Listed here are 11 crystals of two elements together with their band gaps, which were computed with WC using Quantum ESPRESSO. Before these calculations, all structures were relaxed with PBE. The mean atomic mass listed in the table is not a result of the calculations but follows directly from the chemical formula.

```
crystal,mean atomic mass (u),band gap (eV)
AlPt (P2_13),111.03,0.000
SiO2 (P6_222),20.03,5.444
AlP (zinc blende),28.98,1.470
SnO2 (P3_221),50.24,1.811
Pd3Pt (Cu3Au type),128.59,0.000
RuAs2 (Pnnm),83.64,0.451
SiGe (wurtzite),50.36,0.333
MnS (NiAs type),43.50,0.000
WMo2 (Fmmm),125.25,0.000
Al2O3 (C2/m),20.39,4.308
Al4W (I4/m),58.35,0.000
```

The mean atomic mass and the band gap tend to move in opposite directions: where the mean atomic mass is higher, the band gap is mostly smaller. This is not without exceptions. RuAs2, whose mean atomic mass of 83.64 u is higher than that of MnS (43.50 u), has a band gap of 0.451 eV, which is larger than the 0.000 eV of MnS. Averaged over the 3 entries that contain oxygen, the band gap is 3.854 eV, compared with 0.282 eV for the rest.

The band gaps obtained with WC are, as a rule, smaller than those found by measurement.